The table below lists the calculated electron affinity and band gap of 6 films that contain oxygen, obtained with LDA in GPAW 26.7.0. All calculations start from structures that had already been relaxed with PBE.

```
crystal,crystal structure,film,electron affinity (eV),band gap (eV)
ZrHfO4(010),Pmmn,7.2 Å,2.8,3.475
Al2O3(100),C2/m,5.8 Å,3.2,4.141
Si2N2O(010),Cmc2_1,8.3 Å,3.6,3.001
ZnBeO2(11-20),P3m1,8.9 Å,4.0,2.348
TiO2(010),Pbca,13.9 Å,6.0,2.073
GeSnO4(010),Pmn2_1,9.3 Å,7.0,1.354
```

The electron affinity spans from 2.8 eV for ZrHfO4(010) up to 7.0 eV for GeSnO4(010). There is a general trend for the electron affinity to be smaller where the band gap is larger. Still, there are departures from the trend, such as Al2O3(100) and ZrHfO4(010). Here Al2O3(100) has the larger band gap, at 4.141 eV against 3.475 eV, while its electron affinity is larger, at 3.2 eV against 2.8 eV.